## Substitution energy, distance to the site's neighbours and change in volume per atom of lead-doped crystals

The substitution energy, distance to the site's neighbours and change in volume per atom of 15 lead-doped crystals were computed with PET-OMat-S in UPET. The table collects the results.

\begin{tabular}{lrrrrr}
\hline
crystal & crystal structure & defect & substitution energy (eV) & mean distance to neighbours (Å) & change in volume (\%) \\
\hline
AlGaIn2O6 & P-6m2 & Pb-doped, cell of 30 atoms & 2.433 & 2.36 & 2.115 \\
Na2TaO3 & C2/m & Pb-doped, cell of 36 atoms & 4.123 & 2.51 & 3.538 \\
ZrTi3N4 & Pm-3m & Pb-doped, cell of 32 atoms & 8.756 & 2.24 & 2.045 \\
LiHS & Ama2 & Pb-doped, cell of 48 atoms & 2.693 & 2.88 & 3.536 \\
GaAl3As4 & P2/m & Pb-doped, cell of 32 atoms & 1.121 & 2.88 & 2.748 \\
GaIn3As4 & R3m & Pb-doped, cell of 32 atoms & 0.866 & 2.80 & 2.366 \\
ZnAl & R-3m & Pb-doped, cell of 32 atoms & 1.243 & 3.02 & 4.432 \\
NaLiNb2O6 & R3 & Pb-doped, cell of 40 atoms & 2.491 & 2.55 & 5.198 \\
Al5InN6 & Cm & Pb-doped, cell of 24 atoms & 5.573 & 2.28 & 5.508 \\
GaAlAs2 & Pmn2\_1 & Pb-doped, cell of 32 atoms & 1.746 & 2.75 & 2.437 \\
MnGa2S4 & I-4 & Pb-doped, cell of 35 atoms & 1.631 & 2.75 & 3.354 \\
InP & I-4m2 & Pb-doped, −0.5\% biaxial strain in the (001) plane, cell of 32 atoms & 1.220 & 2.66 & 0.663 \\
LiH & R-3m & Pb-doped, −2.4\% biaxial strain in the (111) plane, cell of 32 atoms & 4.597 & 2.29 & 8.026 \\
AlGa5Sb6 & P3m1 & Pb-doped, cell of 36 atoms & 0.977 & 2.95 & 2.128 \\
PtBi & NiAs type & Pb-doped, cell of 32 atoms & 0.109 & 2.90 & -0.077 \\
\hline
\end{tabular}

Of all entries, Pb-doped ZnAl has the largest distance to the site's neighbours (3.02 Å). Pb-doped ZrTi3N4 has the smallest (2.24 Å). The substitution energy tends to be lower in crystals whose distance to the site's neighbours is larger. An exception is Pb-doped LiHS. Its distance to the site's neighbours is larger than that of Pb-doped InP (2.88 Å against 2.66 Å), but its substitution energy is higher: 2.693 eV against 1.220 eV. Pb-doped ZnAl and Pb-doped GaIn3As4 are also an exception. Pb-doped ZnAl has the larger distance to the site's neighbours (3.02 Å against 2.80 Å), yet its substitution energy is higher (1.243 eV against 0.866 eV). Each defect is neutral, and its energy is for atoms exchanged with the pure elements.